This table gives the defect formation energy and density of states near the Fermi level of 11 selenium vacancies, as obtained from r2SCAN calculations carried out in the unnamed code.

```json
[
  {"crystal": "ThSbSe", "crystal structure": "P4/nmm", "defect": "Se vacancy, cell of 23 atoms", "defect formation energy (eV)": 4.60, "DOS within 0.4 eV of the Fermi level (states/eV per atom)": 0.5},
  {"crystal": "Y4TeSe2", "crystal structure": "R-3m", "defect": "Se vacancy, cell of 27 atoms", "defect formation energy (eV)": 4.58, "DOS within 0.4 eV of the Fermi level (states/eV per atom)": 0.6},
  {"crystal": "TaWSe4", "crystal structure": "–", "defect": "Se vacancy (next to 1 Ta and 2 W), sheet, cell of 35 atoms", "defect formation energy (eV)": 3.06, "DOS within 0.4 eV of the Fermi level (states/eV per atom)": 0.4},
  {"crystal": "TaMo3Se8", "crystal structure": "–", "defect": "Se vacancy (site 2 of 4), sheet, cell of 35 atoms", "defect formation energy (eV)": 3.04, "DOS within 0.4 eV of the Fermi level (states/eV per atom)": 0.4},
  {"crystal": "In4AgSbSe8", "crystal structure": "R3m", "defect": "Se vacancy (next to 1 Ag and 3 In), cell of 27 atoms", "defect formation energy (eV)": 2.72, "DOS within 0.4 eV of the Fermi level (states/eV per atom)": 0.2},
  {"crystal": "TaNb3Se8", "crystal structure": "P2/m", "defect": "Se vacancy (site 2 of 4), cell of 23 atoms", "defect formation energy (eV)": 2.57, "DOS within 0.4 eV of the Fermi level (states/eV per atom)": 0.6},
  {"crystal": "Cd3Te2Se", "crystal structure": "C2", "defect": "Se vacancy, cell of 23 atoms", "defect formation energy (eV)": 2.51, "DOS within 0.4 eV of the Fermi level (states/eV per atom)": 0.0},
  {"crystal": "CuRh2Se4", "crystal structure": "spinel", "defect": "Se vacancy, cell of 27 atoms", "defect formation energy (eV)": 2.19, "DOS within 0.4 eV of the Fermi level (states/eV per atom)": 0.4},
  {"crystal": "LiAlNi4Se8", "crystal structure": "F-43m", "defect": "Se vacancy (next to 1 Al and 3 Ni), cell of 27 atoms", "defect formation energy (eV)": 1.54, "DOS within 0.4 eV of the Fermi level (states/eV per atom)": 0.6},
  {"crystal": "TaSe2", "crystal structure": "–", "defect": "Se vacancy, sheet, cell of 35 atoms", "defect formation energy (eV)": 1.49, "DOS within 0.4 eV of the Fermi level (states/eV per atom)": 0.3},
  {"crystal": "AgSe", "crystal structure": "zinc blende", "defect": "Se vacancy, cell of 31 atoms", "defect formation energy (eV)": 0.20, "DOS within 0.4 eV of the Fermi level (states/eV per atom)": 0.8}
]
```

In this table, the defect formation energy and the density of states near the Fermi level show no clear relation to each other. At the two ends of the range in density of states near the Fermi level are the Se vacancy in AgSe, with 0.8 states/eV per atom, and the Se vacancy in Cd3Te2Se, with 0.0 states/eV per atom.

Defect energies are for neutral defects, with atoms exchanged with the pure elements.